Minimum optical phonon frequency, maximum zone-centre phonon frequency without LO shift and bulk modulus of crystals of four elements

Here you find 19 crystals of four elements, each with its minimum optical phonon frequency, maximum zone-centre phonon frequency without LO shift and bulk modulus. These numbers come from PET-MAD-S 1.6 calculations run in UPET.

```
crystal       structure  min. optical phonon at Γ (cm⁻¹)  max. phonon at Γ, no LO shift (cm⁻¹)  bulk modulus (GPa)
B4SbAsP2             Cm                            135.7                                 766.3              140.71
Si3Ge2SnN8           Pm                             90.3                                1044.3              173.02
AlIn3B2P6            Cm                             90.1                                 661.3               84.34
SrHfBiSb            R3m                             89.7                                 147.0               51.50
Y2ScInN4           Pmmm                             83.5                                 597.9              171.14
InBSbN              R3m                             82.4                                 916.3               88.40
AlGa2SbP2            Cm                             78.7                                 419.6               67.60
NaYCu5Ir5          Cmm2                             63.7                                 318.0              155.60
ZnCdSeS            Pmm2                             62.8                                 274.2               60.20
AlInCdTe4           I-4                             49.8                                 317.0               27.30
ZnCdAsI             R3m                             44.0                                 266.2               28.85
CaZrGa2Pb2         Amm2                             37.1                                 202.2               51.56
Zn3Cd2TeSe4        Imm2                             33.4                                 219.4               51.94
Zn3Cd4Te6Se          Cm                             29.7                                 200.8               42.27
Al3In3Sb4As2       P3m1                             27.0                                 354.4               50.28
In5BiSb3P           R3m                             25.5                                 300.8               44.17
NbV2CN2            Immm                             24.4                                 672.7              270.31
MgZn5Hg2Te8        P3m1                             15.4                                 287.9               42.88
NaSnIBr2         P4/mmm                            −90.6                                  77.1               19.39
```

Looking at the bulk modulus column, the values range from 19.39 GPa for NaSnIBr2 up to 270.31 GPa for NbV2CN2. On the whole, a higher maximum zone-centre phonon frequency without LO shift tends to come with a higher bulk modulus. This does not hold for AlInCdTe4 and SrHfBiSb. The maximum zone-centre phonon frequency without LO shift of AlInCdTe4 is higher (317.0 cm⁻¹ against 147.0 cm⁻¹), but its bulk modulus of 27.30 GPa is lower than the 51.50 GPa of SrHfBiSb. Averaged over the 4 crystals that contain nitrogen, the bulk modulus is 175.72 GPa. For the remaining crystals the mean is 61.24 GPa. A similar maximum zone-centre phonon frequency without LO shift does not guarantee a similar bulk modulus. AlIn3B2P6 and NbV2CN2 have 661.3 cm⁻¹ and 672.7 cm⁻¹, but 84.34 GPa and 270.31 GPa.

A negative number in the phonon table stands for an imaginary frequency. It tells us that the structure is not stable in this form.